The table below gives the maximum gap near the Fermi level and substitution energy of 9 platinum-doped crystals, calculated with r2SCAN in the unnamed code.

```
crystal  crystal structure                      defect  max. gap near the Fermi level (eV)  substitution energy (eV)
ZrO2              P4_2/nmc  Pt-doped, cell of 48 atoms                               2.700                    10.482
Ge3N4               P6_3/m  Pt-doped, cell of 28 atoms                               0.611                     5.223
MgSe           zinc blende  Pt-doped, cell of 54 atoms                               1.544                     4.617
ZnS               wurtzite  Pt-doped, cell of 36 atoms                               1.267                     3.257
CuPN2                I-42d  Pt-doped, cell of 32 atoms                               0.945                     2.783
ZnTe           zinc blende  Pt-doped, cell of 32 atoms                               1.064                     2.172
BaNiO2                Cmcm  Pt-doped, cell of 32 atoms                               0.740                     1.220
ZnSnP2               I-42d  Pt-doped, cell of 40 atoms                               0.391                     1.193
CuSbS2                Pnma  Pt-doped, cell of 32 atoms                               0.545                     1.055
```

You will see that substitution energy and maximum gap near the Fermi level tend to rise together: where the substitution energy is higher, the maximum gap near the Fermi level is mostly larger as well. The tendency does not hold everywhere. Take Pt-doped Ge3N4 and Pt-doped ZnTe: Pt-doped Ge3N4 has the higher substitution energy, 5.223 eV against 2.172 eV, but its maximum gap near the Fermi level of 0.611 eV is smaller than the 1.064 eV of Pt-doped ZnTe. If we sort the table by maximum gap near the Fermi level, Pt-doped ZrO2 comes out on top with 2.700 eV and Pt-doped ZnSnP2 at the bottom with 0.391 eV. The defects are neutral, and their energies are for atoms exchanged with the pure elements.